**Maximum atomic spin moment, change in volume per atom and distance to the site's neighbours of point defects in crystals that contain selenium**

The following table collects maximum atomic spin moment, change in volume per atom and distance to the site's neighbours for 6 point defects in crystals that contain selenium. These are calculated values, obtained with r2SCAN+D3(BJ) using VASP.

```json
[
  {"crystal": "Hf2Se3S", "crystal structure": "P3m1", "defect": "Nb-doped, cell of 24 atoms", "max. spin moment of an atom (μB)": 0.663, "change in volume (%)": -1.5, "mean distance to neighbours (Å)": 2.57},
  {"crystal": "VWSe2S2", "crystal structure": "P3m1", "defect": "P-doped, cell of 24 atoms", "max. spin moment of an atom (μB)": 1.071, "change in volume (%)": -0.5, "mean distance to neighbours (Å)": 2.40},
  {"crystal": "HfSnSe4", "crystal structure": "P-3m1", "defect": "V-doped, cell of 36 atoms", "max. spin moment of an atom (μB)": 1.289, "change in volume (%)": -1.6, "mean distance to neighbours (Å)": 2.53},
  {"crystal": "Sn2SeS3", "crystal structure": "Cm", "defect": "8.33% As", "max. spin moment of an atom (μB)": 0.246, "change in volume (%)": 0.4, "mean distance to neighbours (Å)": 2.71},
  {"crystal": "InSe", "crystal structure": "P6_3/mmc", "defect": "Sr-doped, cell of 32 atoms", "max. spin moment of an atom (μB)": 0.187, "change in volume (%)": 2.0, "mean distance to neighbours (Å)": 2.99},
  {"crystal": "Sn4SeS7", "crystal structure": "P3m1", "defect": "P-doped, cell of 36 atoms", "max. spin moment of an atom (μB)": 0.303, "change in volume (%)": -0.4, "mean distance to neighbours (Å)": 2.57}
]
```

Crystals with a larger maximum atomic spin moment tend to have a smaller change in volume per atom. We should not read too much into this tendency. For P-doped VWSe2S2 the maximum atomic spin moment is 1.071 μB and for Nb-doped Hf2Se3S it is 0.663 μB, so P-doped VWSe2S2 has the larger maximum atomic spin moment. Its change in volume per atom, however, is larger, at -0.5 % against -1.5 %. The change in volume per atom of Sr-doped InSe, 2.0 %, is the largest in the table, while that of V-doped HfSnSe4, -1.6 %, is the smallest.